# Computed lattice parameter a and estimated Vickers hardness across crystals of space group P3m1 that contain arsenic

Calculations with r2SCAN in the unnamed plane-wave code gave the lattice parameter a and estimated Vickers hardness shown here. The set covers 14 crystals of space group P3m1 that contain arsenic.

| crystal | a (Å) | estimated Vickers hardness (GPa) |
|---|---|---|
| Ga2AsP | 3.930 | 7.9 |
| In2AsP | 4.247 | 4.8 |
| GaIn2As3 | 4.217 | 4.9 |
| AlGa2In3As6 | 4.151 | 5.2 |
| Al2GaSbAs2 | 4.130 | 6.0 |
| Ga2InSbAs2 | 4.227 | 5.1 |
| Al2AsP | 3.944 | 7.1 |
| In3AsPN | 4.003 | 4.4 |
| Al2GaAs2P | 3.965 | 7.3 |
| Ga2InAs2P | 4.056 | 6.2 |
| Ga6SbAs5 | 4.064 | 6.5 |
| Al3GaIn2As6 | 4.100 | 5.7 |
| Al3AsP2 | 3.920 | 7.5 |
| Al2InSbAs2 | 4.209 | 5.0 |

The estimated Vickers hardness is highest for Ga2AsP and lowest for In3AsPN. The two values are 7.9 GPa and 4.4 GPa. In most cases, where the lattice parameter a is larger, the estimated Vickers hardness is lower.

Not all pairs follow the trend. AlGa2In3As6 has a larger lattice parameter a than In3AsPN (4.151 Å vs. 4.003 Å). Its estimated Vickers hardness is higher, though: 5.2 GPa vs. 4.4 GPa. Al2AsP 7.1 GPa, Ga2AsP 7.9 GPa, In2AsP 4.8 GPa. Here one element moves down its group, but the estimated Vickers hardness neither rises nor falls all the way. Mean estimated Vickers hardness: 5.2 GPa for the 8 crystals that contain indium, 7.0 GPa for the others.